Below are change in volume per atom and substitution energy of 9 point defects in crystals that contain sulfur. All values were calculated with PBE+D3(BJ) in VASP 6.6.1.

```
crystal    crystal structure                      defect  change in volume (%)  substitution energy (eV)
ZrMoTeS3                P3m1  Hf-doped, cell of 24 atoms                 0.011                     0.077
W3MoS8                  Pmm2  Sb-doped, cell of 24 atoms                 2.477                     2.813
WMo3S8                 P-6m2  Ga-doped, cell of 48 atoms                 0.791                     4.670
PtSnSe3S                P3m1  Bi-doped, cell of 24 atoms                 2.054                     1.402
TaWSe2S2               P-6m2  Ga-doped, cell of 24 atoms                 0.711                     3.740
LiTi3S6                P-3m1   P-doped, cell of 30 atoms                -1.108                     2.050
Mo4SeS7                 P3m1  In-doped, cell of 48 atoms                 1.233                     5.342
MoTeS                     Cm  Sc-doped, cell of 27 atoms                 1.206                    -0.175
W3MoSe3S5                 Cm  As-doped, cell of 24 atoms                -0.923                     1.454
```

Sorting by the change in volume per atom leaves the substitution energy without a clear pattern. Change in volume per atom ranges from -1.108 % for P-doped LiTi3S6 to 2.477 % for Sb-doped W3MoS8.

The defects are neutral. Their energies refer to atoms exchanged with the pure elements.